The table below collects the Debye temperature, minimum direct gap and longitudinal speed of sound of 9 crystals that contain magnesium, all of which were calculated at the PBE level with VASP. Whether all of these crystals can be made is not something calculations of this kind can settle, and some of them exist only on paper.

| crystal | elastic Debye temperature (K) | minimum direct gap (eV) | longitudinal speed of sound (km/s) |
|---|---|---|---|
| MgBe3O4 (Cm) | 882 | 5.5 | 9.872 |
| MgCo2O4 (spinel) | 593 | 0.9 | 7.574 |
| Mg2ZnCdS4 (I-42m) | 305 | 2.3 | 5.215 |
| Mg3As2 (P-3m1) | 309 | 0.9 | 4.951 |
| Mg2TeS (R3m) | 247 | 1.4 | 4.524 |
| MgZnCd2Se4 (I-4) | 213 | 1.1 | 3.863 |
| Mg3CdTe3S (Pmm2) | 200 | 1.5 | 3.796 |
| MgTe (zinc blende) | 190 | 2.3 | 3.727 |
| CaMgAsI (Pmm2) | 125 | 1.3 | 3.167 |

The minimum direct gaps do not follow the longitudinal speeds of sound in any recognisable way across these crystals.